Calculated change in volume per atom and distance to the site's neighbours of point defects in crystals that contain phosphorus

Calculations with VASP at the r2SCAN level yielded the change in volume per atom and distance to the site's neighbours reported below for 12 point defects in crystals that contain phosphorus.

```
crystal       crystal structure                      defect  change in volume (%)  mean distance to neighbours (Å)
In4PN3                    P-43m  Te-doped, cell of 32 atoms                   2.4                             2.70
Al5GaSbAs3P2                 Cm                      20% Zn                  −1.1                             2.52
In3As2P                    Imm2                    6.67% Ge                  −0.4                             2.50
InBP2                       R3m  Pb-doped, cell of 28 atoms                   0.8                             2.59
SrCuP                  P6_3/mmc  Te-doped, cell of 24 atoms                   3.4                             2.63
GaP                 zinc blende                    12.5% Na                   1.0                             2.78
B5Sb2AsP2                   R3m  Sn-doped, cell of 30 atoms                  −0.2                             2.22
Al5GaAs2P4                 P3m1                      20% Zn                  −0.5                             2.44
TaNb3P4                      Cm                    16.7% Ti                  −0.4                             2.52
TaNbP4                       Cm  Sn-doped, cell of 36 atoms                   1.6                             2.91
TaNb3As2P2                   C2                      25% Se                   1.3                             2.62
Au2P3                      C2/m  Cd-doped, cell of 30 atoms                   0.9                             2.50
```

The change in volume per atom and the distance to the site's neighbours tend to increase together, so that crystals whose change in volume per atom is larger mostly show a larger distance to the site's neighbours. Not all pairs follow the trend. For Sn-doped B5Sb2AsP2, the change in volume per atom is larger than for Al5GaSbAs3P2 with 20% Zn (−0.2 % against −1.1 %), while the distance to the site's neighbours of Sn-doped B5Sb2AsP2 (2.22 Å) is smaller than that of Al5GaSbAs3P2 with 20% Zn (2.52 Å). Among the crystals in the table, Te-doped SrCuP has the largest change in volume per atom (3.4 %), whereas Al5GaSbAs3P2 with 20% Zn has the smallest (−1.1 %).